**Crystals of space group R3m, with computed density and formation energy**

For 14 crystals of space group R3m, the density and formation energy were calculated with PBEsol, using VASP, and the results are collected in the following table. The mean atomic mass is included for reference. It is fixed by the formula and does not come from the calculations.

```
crystal	density (g/cm³)	mean atomic mass (u)	formation energy (eV/atom)
Co2NiPt	13.0	92.91	0.0359
Cd2Hg6Te6SeS	7.3	144.06	-0.2015
TaCu3Te3Se	7.1	104.17	-0.2831
Sn2C3	6.5	54.69	1.2867
In2B3Sb5	6.2	87.09	0.3958
AlGa3TlAs5	5.6	81.51	-0.2122
Sb3AsSe3	5.5	96.73	-0.0260
LiGaTe2	4.8	82.97	-0.4860
Al7GaCu4	4.5	42.73	-0.1713
Sc2CuO4	4.4	31.06	-2.6046
InGe3H3O6	4.0	33.21	-1.0247
Be4CdSe2S3	3.9	40.26	-0.8038
Mg3PbS4	3.4	51.04	-1.1064
CaMnS2	2.6	39.78	-1.0934
```

If the crystals are compared pairwise, the one with the higher density mostly also has the higher formation energy. Exceptions do occur. For TaCu3Te3Se, a density of 7.1 g/cm³ is found together with a formation energy of -0.2831 eV/atom, and for Sb3AsSe3, a density of 5.5 g/cm³ together with a formation energy of -0.0260 eV/atom. Thus TaCu3Te3Se has the higher density, but its formation energy is lower. At one end of the range lies Sn2C3, whose formation energy of 1.2867 eV/atom is the highest in the table. At the other end lies Sc2CuO4, with -2.6046 eV/atom.